Maximum atomic spin moment and formation energy computed for crystals that contain oxygen

We used VASP 6.6.1 with PBE+U to calculate the maximum atomic spin moment and formation energy of 15 crystals that contain oxygen, and the table summarizes what came out.

```
crystal       structure  max. spin moment of an atom (μB)  formation energy (eV/atom)
Sr2MnS3O9           P-1                              4.63                      -2.352
K2Mn2O3          P2_1/c                              4.50                      -1.766
VFeP2O8          P2_1/m                              4.33                      -2.505
BaCa2Fe6O12         P-6                              4.26                      -2.154
YFe3Ni4O12         Im-3                              3.67                      -1.512
Mn2Sn4Sb2O13       Imm2                              3.28                      -1.746
Cs2Cr2In2O7       P-31m                              2.98                      -1.968
BaNaCrO3           Cmce                              2.97                      -2.216
BaSrMnO4         Pna2_1                              2.90                      -2.560
KNbCr3O9         Pmn2_1                              2.44                      -2.283
VTlGe2O6           C2/c                              1.89                      -2.009
CrNi4GeO8         F-43m                              1.82                      -1.611
ScNi2SbO6            R3                              1.77                      -2.187
SrAl2Ni2O6       I4/mcm                              1.76                      -2.191
Na8Ni5O10            Cm                              1.06                      -1.340
```

We see no clear connection between the maximum atomic spin moment and the formation energy among these crystals. Of all the crystals listed, Na8Ni5O10 has the highest formation energy (-1.340 eV/atom) and BaSrMnO4 the lowest (-2.560 eV/atom).